This table holds the density and lattice parameter a for 7 crystals of space group Pmmn that contain copper. None of it is measured: the numbers were computed with SevenNet-0, using SevenNet.

| crystal | density (g/cm³) | a (Å) |
|---|---|---|
| Ti3AlCu2 | 5.450 | 2.869 |
| SrCu2O3 | 5.343 | 3.965 |
| CaCu2O3 | 4.680 | 4.125 |
| AlCu3 | 7.277 | 4.238 |
| Cu3Ge | 8.536 | 4.253 |
| Cu3Sn | 8.877 | 4.352 |
| NiCu2Sn | 9.223 | 4.356 |

Of all the entries, NiCu2Sn has the largest lattice parameter a, at 4.356 Å, and Ti3AlCu2 has the smallest, at 2.869 Å. There is a rough trend in the table: a higher density mostly comes with a larger lattice parameter a. An exception to watch for is Ti3AlCu2. Its density of 5.450 g/cm³ is above the 4.680 g/cm³ of CaCu2O3, and still its lattice parameter a (2.869 Å) is smaller than that of CaCu2O3 (4.125 Å).